**Crystals that contain silver: density, formation energy and volume per atom**

Below you will find 14 crystals that contain silver. Their density, formation energy and volume per atom were computed with PBE in VASP. We list the mean atomic mass for reference. It is obtained from the formula alone.

| crystal | mean atomic mass (u) | density (g/cm³) | formation energy (eV/atom) | volume per atom (Å³) |
|---|---|---|---|---|
| NaLi2Ag2F5 (Imm2) | 34.8 | 4.508 | -2.02 | 12.80 |
| NaAlGaAgO4 (P-3m1) | 36.4 | 5.031 | -1.74 | 12.03 |
| LiNi2AgO4 (P2/m) | 37.0 | 6.157 | -0.85 | 9.99 |
| In2CuAgS4 (I-4) | 66.2 | 4.684 | -0.46 | 23.45 |
| AlCu2Ag3 (P2/m) | 79.6 | 8.568 | 0.02 | 15.43 |
| Li2AgBi (Heusler) | 82.7 | 7.228 | -0.36 | 18.99 |
| AgAs3 (Cu3Au type) | 83.2 | 7.097 | 0.44 | 19.46 |
| Li2Ag2Sn2Sb3As (Fmm2) | 90.7 | 5.537 | -0.16 | 27.21 |
| Co3Ag3Sn2 (Pmm2) | 92.2 | 9.333 | 0.23 | 16.41 |
| Cs5AgS3 (P-62m) | 96.5 | 3.731 | -0.81 | 42.95 |
| In3Ag (I4/mmm) | 113.1 | 7.669 | 0.04 | 24.49 |
| Cu3Ag3Bi2 (Pmm2) | 116.5 | 10.097 | 0.15 | 19.16 |
| TlCdAg2 (Pmm2) | 133.1 | 10.320 | 0.07 | 21.42 |
| Ag2Au7Sn2Bi (P3m1) | 170.1 | 13.970 | -0.03 | 20.22 |

On the whole, a higher formation energy goes with a higher density in this table. Expect some exceptions. An example that breaks the pattern: AgAs3 (formation energy 0.44 eV/atom, density 7.097 g/cm³) and Ag2Au7Sn2Bi (formation energy -0.03 eV/atom, density 13.970 g/cm³). Although the formation energy of AgAs3 is higher, its density is lower.

Taking only the 3 crystals that contain bismuth, the mean density comes to 10.432 g/cm³. The rest of the table gives 6.603 g/cm³. The density ranges from 3.731 g/cm³ for Cs5AgS3 up to 13.970 g/cm³ for Ag2Au7Sn2Bi.